The table lists the formation energy, mean nearest-neighbour distance and band gap of 9 crystals that contain yttrium, calculated with PBE in Quantum ESPRESSO 7.5. Unlike the other columns, the mean atomic mass requires no calculation beyond the formula.

```
crystal,structure,formation energy (eV/atom),mean nearest-neighbour distance (Å),mean atomic mass (u),band gap (eV)
Y2ScAlO6,P-6m2,-3.386,2.03,34.6,3.14
YAlO3,P3m1,-2.977,1.96,32.8,2.64
Y4PSe3,Pm-3m,-1.791,2.87,77.9,0.00
YSc2InN4,Pmm2,-1.266,2.28,43.7,0.77
YAlN2,I4_1/amd,-1.212,2.05,36.0,1.16
Y2AlCo2As,P4mm,-0.615,2.59,66.3,0.00
YIn3,Cu3Au type,-0.433,3.29,108.3,0.00
Y2ZnHg,Heusler,-0.433,3.17,110.9,0.00
YOs2ReSi2,Cmmm,-0.376,2.57,118.6,0.00
```

YAlO3 marks the lower end of the mean nearest-neighbour distance values with 1.96 Å, and YIn3 the upper end with 3.29 Å. A larger mean nearest-neighbour distance tends to go with a smaller band gap in this table. The tendency does not hold between Y2ScAlO6 and YAlO3: the mean nearest-neighbour distance is 2.03 Å for Y2ScAlO6 and 1.96 Å for YAlO3, but the band gap is 3.14 eV for Y2ScAlO6 and 2.64 eV for YAlO3, so Y2ScAlO6 has the larger band gap. The mean nearest-neighbour distance hardly separates Y2ScAlO6 (2.03 Å) from YAlN2 (2.05 Å), while the band gap does: 3.14 eV against 1.16 eV.